## Copper-doped crystals: calculated change in volume per atom, distance to the site's neighbours and substitution energy

The table lists the change in volume per atom, distance to the site's neighbours and substitution energy of 16 copper-doped crystals, which we calculate with PET-OMat-S in UPET.

| crystal | crystal structure | defect | change in volume (%) | mean distance to neighbours (Å) | substitution energy (eV) |
|---|---|---|---|---|---|
| BePdF6 | R-3 | Cu-doped, cell of 32 atoms | −0.280 | 1.958 | 1.13 |
| MgZn3O4 | P3m1 | Cu-doped, cell of 32 atoms | −0.132 | 2.019 | 4.89 |
| Zn3CdO4 | Pm | Cu-doped, cell of 32 atoms | −0.220 | 2.026 | 2.50 |
| Na2ZnGeO4 | C2/m | Cu-doped, cell of 32 atoms | −0.286 | 2.146 | 1.89 |
| ZnS | P6_3mc | Cu-doped, cell of 36 atoms | −0.493 | 2.315 | 1.53 |
| Zn3Cd3TeS5 | P3m1 | Cu-doped, cell of 36 atoms | −0.497 | 2.399 | 1.46 |
| Co2NiRuSi8 | P4/mmm | Cu-doped, cell of 24 atoms | 0.930 | 2.421 | 1.31 |
| CdSe | zinc blende | Cu-doped, cell of 32 atoms | −2.165 | 2.458 | 1.31 |
| Ni8Ge | I4/mmm | Cu-doped, cell of 27 atoms | 0.295 | 2.505 | 0.12 |
| KPt2Se3 | R-3m | Cu-doped, cell of 24 atoms | −0.570 | 2.538 | 1.64 |
| Al2Pt | I4/mmm | Cu-doped, +1% biaxial strain in the (001) plane, cell of 24 atoms | −0.965 | 2.539 | 2.15 |
| AlPt | P2_13 | Cu-doped, cell of 32 atoms | −0.309 | 2.647 | 1.38 |
| LiPt7 | Fm-3m | Cu-doped, cell of 32 atoms | −0.626 | 2.745 | −0.03 |
| LiAg2 | P-3m1 | Cu-doped, cell of 27 atoms | −0.773 | 2.792 | 0.43 |
| AlAg | R-3m | Cu-doped, cell of 32 atoms | −1.129 | 2.819 | 0.03 |
| Mg2Mn2N | Cmmm | Cu-doped, cell of 30 atoms | −0.983 | 2.881 | −1.12 |

Cu-doped Mg2Mn2N has the largest distance to the site's neighbours in the table, 2.881 Å, and Cu-doped BePdF6 has the smallest distance to the site's neighbours, 1.958 Å. Sorting the rows by change in volume per atom shows that the distance to the site's neighbours mostly drops along the way, so a larger change in volume per atom tends to mean a smaller distance to the site's neighbours. The tendency does not hold for Cu-doped LiPt7 and Cu-doped CdSe. Although Cu-doped LiPt7 has the larger change in volume per atom of the two, −0.626 % against −2.165 %, its distance to the site's neighbours of 2.745 Å is larger than the 2.458 Å of Cu-doped CdSe. For the remaining crystals the mean distance to the site's neighbours is 2.540 Å, while for the 3 that contain oxygen it is 2.064 Å. The defects carry no charge, and the energies assume exchange of atoms with the pure elements.